A table of distance to the site's neighbours, density of states near the Fermi level and change in volume per atom for point defects in crystals that contain oxygen

The 11 point defects in crystals that contain oxygen in the following table are characterised by their distance to the site's neighbours, density of states near the Fermi level and change in volume per atom, each value being the result of a calculation with PBE in VASP 6.6.1.

| crystal | crystal structure | defect | mean distance to neighbours (Å) | DOS within 0.4 eV of the Fermi level (states/eV per atom) | change in volume (%) |
|---|---|---|---|---|---|
| LiInMo3O8 | P3m1 | Ga-doped, cell of 26 atoms | 2.02 | 0.09 | 0.55 |
| Na2IrO3 | C2/m | 16.7% Bi | 2.27 | 0.43 | 3.44 |
| NaTiO2 | R-3m | 14.3% Hf | 2.10 | 0.43 | 2.58 |
| Fe2SiO4 | spinel | Ge-doped, cell of 28 atoms | 1.80 | 0.44 | 1.76 |
| Ir3RuO8 | Cmmm | Ta-doped, cell of 24 atoms | 1.99 | 0.46 | 1.68 |
| KIr4O8 | I4/m | 6.25% F | 2.28 | 0.48 | 0.14 |
| IrO2 | P4_2/mnm | Fe-doped, cell of 24 atoms | 1.94 | 0.51 | -2.10 |
| Ti2O3 | R-3c | 6.25% Zr | 2.13 | 0.51 | 1.57 |
| TiRuO4 | P-42_1m | 6.25% N | 2.08 | 0.52 | 1.26 |
| IrRu3O8 | Cmmm | Cr-doped, cell of 24 atoms | 1.95 | 0.56 | -0.99 |
| CsOs2O6 | Fd-3m | K-doped, cell of 36 atoms | 3.14 | 0.60 | -0.68 |

Among these crystals the change in volume per atom is largest for Na2IrO3 with 16.7% Bi, at 3.44 %, and smallest for Fe-doped IrO2, at -2.10 %. A tendency can be seen between the two properties, in that a higher density of states near the Fermi level usually comes with a smaller change in volume per atom. A departure from this tendency is seen for Ge-doped Fe2SiO4 and Ga-doped LiInMo3O8. Of the two, Ge-doped Fe2SiO4 has the higher density of states near the Fermi level, 0.44 states/eV per atom compared with 0.09 states/eV per atom, whereas its change in volume per atom, 1.76 %, is larger than the 0.55 % of Ga-doped LiInMo3O8. The tendency is broken as well by TiRuO4 with 6.25% N and KIr4O8 with 6.25% F. Of the two, TiRuO4 with 6.25% N has the higher density of states near the Fermi level (0.52 states/eV per atom against 0.48 states/eV per atom), whereas its change in volume per atom is larger: 1.26 % for TiRuO4 with 6.25% N and 0.14 % for KIr4O8 with 6.25% F.